Distance to the site's neighbours and change in volume per atom across point defects in crystals that contain carbon

Values for distance to the site's neighbours and change in volume per atom of 8 point defects in crystals that contain carbon come from SevenNet-l3i5 calculations run in SevenNet.

```
crystal  crystal structure                      defect  mean distance to neighbours (Å)  change in volume (%)
LaB5C                 P4mm   N-doped, cell of 28 atoms                            1.771                   0.1
CO2               P4_12_12                      25% Sb                            2.062                  29.3
VWC2                  Pmm2                     6.25% B                            2.214                   0.8
TiSiC2              P6_3mc                    12.5% Bi                            2.232                   1.5
TiWCN                 P3m1                    11.1% Zr                            2.272                   0.9
HfTa2C3              P-3m1   N-doped, cell of 24 atoms                            2.290                  −0.5
Hf2InC            P6_3/mmc   P-doped, cell of 32 atoms                            2.455                   2.2
Al2CS                  R3m  Cl-doped, cell of 28 atoms                            2.549                   1.8
```

CO2 with 25% Sb tops the table in change in volume per atom with 29.3 %, while N-doped HfTa2C3 sits at the bottom with −0.5 %. Sorting by the change in volume per atom does not sort the distance to the site's neighbours in any clear way.